The values in the table below are the band gaps of 7 crystals that contain zinc, calculated with HSE06 using the unnamed plane-wave code. For the structures, I took the ones previously relaxed with PBE. I included the mean atomic mass, though it comes from the formula alone and not from the calculations.

```json
[
  {"crystal": "ZnCdGeO4", "structure": "Pmma", "mean atomic mass (u)": 44.92, "band gap (eV)": 2.2},
  {"crystal": "HgZnTe2", "structure": "R3m", "mean atomic mass (u)": 130.29, "band gap (eV)": 0.7},
  {"crystal": "Zn4Hg4SeS7", "structure": "P3m1", "mean atomic mass (u)": 85.45, "band gap (eV)": 1.0},
  {"crystal": "ZnCrAlS4", "structure": "Imma", "mean atomic mass (u)": 38.94, "band gap (eV)": 2.3},
  {"crystal": "MgZn3S4", "structure": "R-3m", "mean atomic mass (u)": 43.59, "band gap (eV)": 1.3},
  {"crystal": "Mg2ZnGeO4", "structure": "Amm2", "mean atomic mass (u)": 31.33, "band gap (eV)": 2.2},
  {"crystal": "CaZn4CdO6", "structure": "Cm", "mean atomic mass (u)": 42.50, "band gap (eV)": 2.4}
]
```

The band gap tends to move opposite to the mean atomic mass, in the sense that crystals whose mean atomic mass is higher mostly have a smaller band gap. Not every pair fits, though. CaZn4CdO6 has a mean atomic mass of 42.50 u and Mg2ZnGeO4 one of 31.33 u, so CaZn4CdO6 is the one with the higher mean atomic mass, and still its band gap of 2.4 eV is larger than the 2.2 eV of Mg2ZnGeO4. No crystal in the table has a band gap above that of CaZn4CdO6, which is 2.4 eV, or below that of HgZnTe2, which is 0.7 eV.